### Calculated net spin moment per atom, degree of spin polarisation near the Fermi level and density of states near the Fermi level of crystals that contain ruthenium

The table below holds the net spin moment per atom, degree of spin polarisation near the Fermi level and density of states near the Fermi level of 6 crystals that contain ruthenium, obtained from PBE calculations performed in FLEUR. Prior relaxation of the structures used PBEsol. The mean atomic mass is not a calculated result but follows from the chemical formula.

| crystal | structure | net moment per atom (μB) | degree of spin polarisation (%) | mean atomic mass (u) | DOS within 0.2 eV of the Fermi level (states/eV per atom) |
|---|---|---|---|---|---|
| Al4CoNi2Ru | Pmmm | 0.022 | 6 | 48.16 | 0.37 |
| La2AlRuO6 | Fm-3m | 0.068 | 35 | 50.19 | 0.40 |
| Co2RhRu | R-3m | 0.679 | 16 | 80.46 | 1.38 |
| Co2Ag3Ru | P2/m | 0.666 | 55 | 90.42 | 1.02 |
| CoNiPtRu | Pmmm | 0.688 | 7 | 103.44 | 1.55 |
| Ta4CoRuMo2 | R-3m | 0.147 | 45 | 134.46 | 0.46 |

Among these crystals, the density of states near the Fermi level of CoNiPtRu is highest, at 1.55 states/eV per atom. That of Al4CoNi2Ru is lowest, at 0.37 states/eV per atom. The crystals stand in the same order by density of states near the Fermi level as by net spin moment per atom, without exception.